Computed minimum direct gap and effective hole mass for crystals that contain selenium

Below are calculated values for 10 crystals that contain selenium. The table gives the minimum direct gap and effective hole mass, computed with vdW-DF in SIESTA 5.4.2. These calculations start from structures relaxed with a different method, PBE+D3(BJ).

| crystal | structure | minimum direct gap (eV) | hole mass (mₑ) |
|---|---|---|---|
| Mo2TeSeS2 | Pm | 0.6 | 3.39 |
| Mo2Se3S | P2_1/m | 1.2 | 0.90 |
| W3MoSe8 | Pmm2 | 1.2 | 0.84 |
| WMoSe2S2 | Cm | 1.5 | 0.75 |
| WMoSe2S2 | P-6m2 | 0.8 | 0.75 |
| SnSeS | Cm | 0.9 | 0.74 |
| As2Se3 | P2_1/c | 1.2 | 0.51 |
| ZrSnSeS3 | P3m1 | 1.3 | 0.32 |
| Ga2In2Se3S | P3m1 | 0.7 | 0.24 |
| Ga3InTe2Se2 | P3m1 | 0.4 | 0.14 |

In this table, the effective hole mass and the minimum direct gap show no clear relation.